### Crystals of space group R3m: formation energy and maximum zone-centre phonon frequency without LO shift

The following table reports calculated formation energy and maximum zone-centre phonon frequency without LO shift for 13 crystals of space group R3m. The calculations were made with MACE-MPA-0, and MACE was used throughout.

```
crystal      formation energy (eV/atom)  max. phonon at Γ, no LO shift (cm⁻¹)
Si6GeSnC6                         0.094                                 812.6
Zn4HgSeS4                        −0.637                                 309.9
AlGa4P5                          −0.471                                 427.1
Al3In2Sb4As                      −0.148                                 292.8
TiCrSiN                          −0.721                                 347.3
YGa3B3                            0.183                                 927.4
Na2Nb2Te3O3                      −1.319                                 390.0
RbLuSO                           −2.272                                 355.9
CdCu3SiSnO8                      −1.300                                 935.9
SrSnO2                           −2.009                                 483.9
SiSn                              0.155                                 395.1
ZnAlAuO4                         −1.471                                 530.4
Sn5Bi3                            0.048                                  96.4
```

Comparison of the maximum zone-centre phonon frequency without LO shift with the formation energy reveals no consistent tendency in either direction.